Computed volume per atom and formation energy for crystals of space group Pmn2_1

Using PET-MAD-S 1.6 in UPET, we calculated the volume per atom and formation energy of 17 crystals of space group Pmn2_1, and the results are collected in the table below. The figure for mean atomic mass is no product of the calculations: the formula fixes it.

```
crystal    mean atomic mass (u)  volume per atom (Å³)  formation energy (eV/atom)
RuWCN                        78                10.369                       0.058
Pd2SiGe                      78                15.485                      -0.454
TiAlPdAs                     64                17.015                      -0.514
GaPd2Sb                     101                17.928                      -0.515
YNbSi2                       59                18.047                      -0.728
TiNbS4                       45                19.468                      -1.259
ZrIrSi2                      85                15.379                      -0.783
Mg2TeSe                      64                29.865                      -1.260
PtIrSi2                     111                14.621                      -0.760
In2SbN                       91                23.077                       0.038
Mg2GaAgS4                    44                22.223                      -1.166
Ca2Cl3F                      34                21.386                      -3.063
SiGe3                        61                22.124                       0.019
HgSiB2C                      52                13.681                       0.408
Zr2AlSb                      83                21.191                      -0.653
Cd2TeSe                     108                31.936                      -0.664
Nb2VN3                       46                10.171                      -1.332
```

Knowing the formation energy of a crystal in this table tells one little about its volume per atom.